Values of maximum atomic spin moment and mean nearest-neighbour distance were computed with PBE in SIESTA for 10 single layers. They are listed below.

```
crystal    max. spin moment of an atom (μB)  mean nearest-neighbour distance (Å)
MnI2                                    4.6                                2.930
CrCoS2Br2                               2.8                                2.354
Co2I3Cl                                 2.4                                2.632
FeCuO4                                  2.2                                1.860
NiCl2                                   1.5                                2.415
VAlTe4                                  1.4                                2.770
NiBr2                                   1.4                                2.552
NiI2                                    1.3                                2.757
ZnNiPCl                                 1.2                                2.291
VSn3S8                                  0.9                                2.506
```

The values show no clear connection between mean nearest-neighbour distance and maximum atomic spin moment. Averaged over the 3 crystals that contain iodine, the maximum atomic spin moment is 2.8 μB, compared with 1.6 μB for the remaining crystals. The maximum atomic spin moment is largest for MnI2 (4.6 μB) and smallest for VSn3S8 (0.9 μB).